We take 16 crystals that contain oxygen and compare their densities of states near the Fermi level, calculated with PBEsol using GPAW. The mean atomic mass is not a calculated result. It follows directly from the formula.

| crystal | structure | mean atomic mass (u) | DOS within 0.2 eV of the Fermi level (states/eV per atom) |
|---|---|---|---|
| PdPb2O3 | Immm | 94.80 | 0.15 |
| La2CoSiO6 | P4/mmm | 46.08 | 0.23 |
| TiNbPb2O6 | P4mm | 65.12 | 0.26 |
| NbSnPb2O6 | Pmm2 | 72.20 | 0.26 |
| ScTiAlBiO6 | R3 | 42.48 | 0.28 |
| Ca2NbSnO6 | P4/mmm | 38.78 | 0.34 |
| Ba2CoHgO4 | P4/mmm | 74.77 | 0.36 |
| Ba2TiRuO6 | P4/mmm | 51.96 | 0.38 |
| LaYTi2O6 | P4/mmm | 41.95 | 0.39 |
| Sn2NO | R-3m | 66.86 | 0.45 |
| KLaIrO4 | I4mm | 62.03 | 0.51 |
| NiAuO2 | P6_3/mmc | 71.92 | 0.53 |
| Sr2MnCoO6 | P4/mmm | 38.51 | 0.57 |
| NbTeO | Pmn2_1 | 78.83 | 0.63 |
| Y2Fe2S3O3 | P-4m2 | 43.37 | 0.64 |
| Co2TeO | P3m1 | 65.37 | 0.69 |

The highest density of states near the Fermi level belongs to Co2TeO, at 0.69 states/eV per atom, and the lowest density of states near the Fermi level to PdPb2O3, at 0.15 states/eV per atom. Plot mean atomic mass against density of states near the Fermi level for this set and you get a scatter without an obvious trend. Calculations like these do not tell us whether all of these crystals can actually be made. Some of them exist only on paper.